**Table of formation energy, effective hole mass, density and minimum direct gap for crystals that contain potassium**

The values in the following table are formation energy, effective hole mass, density and minimum direct gap for 11 crystals that contain potassium, all computed with r2SCAN in VASP.

\begin{tabular}{lrrrrr}
\hline
crystal & structure & formation energy (eV/atom) & hole mass (mₑ) & density (g/cm³) & minimum direct gap (eV) \\
\hline
KLuZr2O6 & Pmm2 & -3.421 & 2.62 & 5.567 & 4.49 \\
K2TaNbO6 & C2 & -2.777 & 1.72 & 4.695 & 4.27 \\
K3SbS4 & I-43m & -1.070 & 1.57 & 2.622 & 2.73 \\
KLiSn4Br10 & I422 & -1.164 & 1.34 & 4.388 & 2.72 \\
K3SbSe4 & R3c & -1.031 & 1.31 & 3.521 & 1.81 \\
KTlBr2 & P-3m1 & -1.550 & 1.15 & 4.555 & 3.71 \\
KAuS & Cmcm & -0.890 & 0.91 & 5.387 & 2.64 \\
KMg4As2P & P4/mmm & -0.791 & 0.65 & 2.667 & 1.74 \\
KNbSe3 & R3m & -0.969 & 0.52 & 4.430 & 0.85 \\
KIn3Sb2Te2 & P-4m2 & -0.499 & 0.51 & 4.608 & 0.44 \\
K2SnPbCl6 & P4/mmm & -1.562 & 0.14 & 2.937 & 1.49 \\
\hline
\end{tabular}

The largest minimum direct gap in the table belongs to KLuZr2O6 (4.49 eV), the smallest to KIn3Sb2Te2 (0.44 eV). In most pairs of crystals, the one with the larger minimum direct gap also has the larger effective hole mass. For KTlBr2 and KLiSn4Br10 the order is different: KTlBr2 has the larger minimum direct gap (3.71 eV versus 2.72 eV), while its effective hole mass (1.15 mₑ) is smaller than that of KLiSn4Br10 (1.34 mₑ).